The table lists the change in volume per atom, density of states near the Fermi level and distance to the site's neighbours of 8 point defects in crystals that contain oxygen, calculated with PBEsol in Quantum ESPRESSO.

| crystal | crystal structure | defect | change in volume (%) | DOS within 0.4 eV of the Fermi level (states/eV per atom) | mean distance to neighbours (Å) |
|---|---|---|---|---|---|
| ReWO6 | P4/mmm | 16.7% Cl | 21.306 | 0.4 | 2.3447 |
| TiRu3O8 | Cmmm | Cl-doped, cell of 24 atoms | 3.777 | 0.6 | 2.2349 |
| RuO2 | rutile | 12.5% F | 1.937 | 0.6 | 2.0937 |
| IrRuO4 | P-42_1m | Sb-doped, cell of 24 atoms | 1.894 | 0.5 | 2.0175 |
| RuWO5 | Amm2 | 5% F | 0.832 | 0.2 | 2.1399 |
| Sr2FeClO3 | P4/nmm | 16.7% N | −0.412 | 0.4 | 1.7117 |
| Ba2CuHgO4 | P4/mmm | La-doped, cell of 32 atoms | −1.101 | 0.2 | 2.5773 |
| Sr2TiNbO6 | I4/m | 25% Y | −1.247 | 0.3 | 2.7473 |

Of all entries, the change in volume per atom is largest for ReWO6 with 16.7% Cl, at 21.306 %, and smallest for Sr2TiNbO6 with 25% Y, at −1.247 %. The table shows a tendency for change in volume per atom and density of states near the Fermi level to increase together: where the change in volume per atom is larger, the density of states near the Fermi level is mostly higher. ReWO6 with 16.7% Cl and RuO2 with 12.5% F run against this tendency. The change in volume per atom of ReWO6 with 16.7% Cl is larger (21.306 % against 1.937 %), yet its density of states near the Fermi level is lower (0.4 states/eV per atom against 0.6 states/eV per atom).